### Volume per atom and formation energy for a set of crystals that contain lutetium

Calculated with PBE+U in VASP, the volume per atom and formation energy of 8 crystals that contain lutetium are collected in the table below. The column for mean atomic mass follows from each formula and is not an output of the calculations.

```
crystal       structure  volume per atom (Å³)  mean atomic mass (u)  formation energy (eV/atom)
LuMn3B4O12          R32                 10.31                    29                       −2.65
LuNi6AgO8           R-3                 11.35                    48                       −1.24
Lu4Mn3O12        I4/mmm                 11.48                    56                       −2.82
BaLuMn2O6          Cmmm                 11.80                    52                       −2.69
Lu2Mn3Sb3O14       C2/m                 12.25                    50                       −2.46
Lu3NiO6          Cmc2_1                 12.48                    68                       −3.28
EuLu2O4            Pnma                 14.00                    81                       −3.83
EuErLuO4           Pnma                 14.29                    80                       −3.80
```

At the top of the volume per atom range sits EuErLuO4 with 14.29 Å³. At the bottom is LuMn3B4O12 with 10.31 Å³. Volume per atom and mean atomic mass tend to rise together here, with some exceptions. One exception: Lu2Mn3Sb3O14 has the larger volume per atom (12.25 Å³ against 11.48 Å³ for Lu4Mn3O12), yet its mean atomic mass (50 u) is lower than that of Lu4Mn3O12 (56 u). Of the crystals in the table, 4 contain manganese. Their mean volume per atom is 11.46 Å³, compared with 13.03 Å³ for the remainder.